For each of 12 tin-doped crystals, the table gives maximum gap near the Fermi level and distance to the site's neighbours. Values are results of PBEsol calculations carried out with GPAW.

| crystal | crystal structure | defect | max. gap near the Fermi level (eV) | mean distance to neighbours (Å) |
|---|---|---|---|---|
| Si5Ge3 | Pmm2 | Sn-doped, cell of 32 atoms | 0.254 | 2.55 |
| SiGe | Imm2 | Sn-doped, cell of 32 atoms | 0.298 | 2.54 |
| AlGa5As6 | Pm | Sn-doped, cell of 24 atoms | 0.306 | 2.63 |
| LaFeSb2O6 | R3 | Sn-doped, cell of 30 atoms | 0.325 | 2.43 |
| BP | Imm2 | Sn-doped, −1.2% biaxial strain in the (110) plane, cell of 32 atoms | 0.480 | 2.17 |
| GaAlAs2 | P3m1 | Sn-doped, −0.8% biaxial strain in the (0001) plane, cell of 36 atoms | 0.691 | 2.61 |
| Al4As3P | Pmm2 | Sn-doped, cell of 32 atoms | 0.760 | 2.60 |
| AlSb | wurtzite | Sn-doped, −0.75% biaxial strain in the (0001) plane, cell of 36 atoms | 0.936 | 2.63 |
| AlAs | wurtzite | Sn-doped, cell of 36 atoms | 1.078 | 2.65 |
| GaSe | – | Sn-doped, sheet, cell of 36 atoms | 1.589 | 2.68 |
| AlS | – | Sn-doped, sheet, cell of 36 atoms | 1.877 | 2.55 |
| SrTiO3 | I4/mcm | Sn-doped, cell of 40 atoms | 2.043 | 2.03 |

The maximum gap near the Fermi level and the distance to the site's neighbours show no consistent trend with respect to each other here. Of the crystals listed, Sn-doped GaSe has the largest distance to the site's neighbours, at 2.68 Å, and Sn-doped SrTiO3 the smallest, at 2.03 Å.